**Crystals that contain germanium: shear modulus, Debye temperature, longitudinal speed of sound and elastic constant C44**

The 17 crystals that contain germanium in the table are listed with their shear modulus, Debye temperature, longitudinal speed of sound and elastic constant C44. These were obtained from calculations with MACE-MPA-0 in MACE.

```
crystal	structure	shear modulus (GPa)	elastic Debye temperature (K)	longitudinal speed of sound (km/s)	C44 (GPa)
Ge2SnTeSe2	P3m1	13	170	2.9	13.8
CdAu2Ru2Ge	P-6m2	32	208	3.9	16.0
Ba3GeO	Pm-3m	22	214	3.6	18.6
GeO	rock salt	37	372	6.6	23.8
ZnCdGeSnO6	R3	43	379	4.9	24.8
Ga2GeS	I-42d	23	267	4.4	27.4
Cu4GeP10	R3m	33	362	5.0	28.7
CoGe	CsCl type	31	271	4.9	36.2
Si13Ge	R3m	48	528	7.7	42.1
GeSnC3	R3m	52	425	6.2	54.6
Si7Ge	P-43m	48	506	7.4	63.7
Os4GeSn3	R3	76	295	4.3	68.2
Ni2SiGe	Pmm2	55	395	5.6	75.0
ZrNiGe2	P4/nmm	72	402	5.3	93.0
Ba2ZrGeO6	P4/mmm	91	520	6.5	95.2
SrGe2PbO6	Fm-3m	101	531	6.3	138.6
W2Si3Ge	I4_1md	179	568	7.0	164.9
```

Highest value of elastic constant C44: W2Si3Ge, 164.9 GPa. Lowest value: Ge2SnTeSe2, 13.8 GPa. The shear modulus and the elastic constant C44 tend to rise together. GeO and CoGe run against this tendency. GeO has the higher shear modulus, 37 GPa against 31 GPa, but its elastic constant C44, 23.8 GPa, is lower than the 36.2 GPa of CoGe. The calculations leave open whether each of these crystals can be made. Some have so far only been described on paper.